# Calculated values of density, minimum direct gap and volume per atom for crystals of space group P4/mmm

The table lists the density, minimum direct gap and volume per atom of 6 crystals of space group P4/mmm, which we calculate with PBEsol+D3 in SIESTA 5.4.2.

```
crystal      density (g/cm³)  minimum direct gap (eV)  volume per atom (Å³)
GaAlN2                  5.83                    2.191                 8.878
BaSrCl4                 3.44                    5.448                29.463
Rb4HCl3                 2.77                    3.528                33.688
SrCaS2                  3.29                    2.204                24.240
KLaSn2O6                6.26                    1.519                13.575
Rb4KNaAu2O2             4.88                    0.332                28.218
```

- The density ranges from 2.77 g/cm³ for Rb4HCl3 to 6.26 g/cm³ for KLaSn2O6.
- Crystals with a larger volume per atom mostly have a lower density.
- BaSrCl4 and SrCaS2 go against this tendency: BaSrCl4 has the larger volume per atom (29.463 Å³ against 24.240 Å³), yet its density is higher, 3.44 g/cm³ against 3.29 g/cm³.
- The heavier atoms of BaSrCl4 explain why it is denser than SrCaS2 even with more room per atom: the mean atomic mass is 61.12 u, compared with 47.95 u.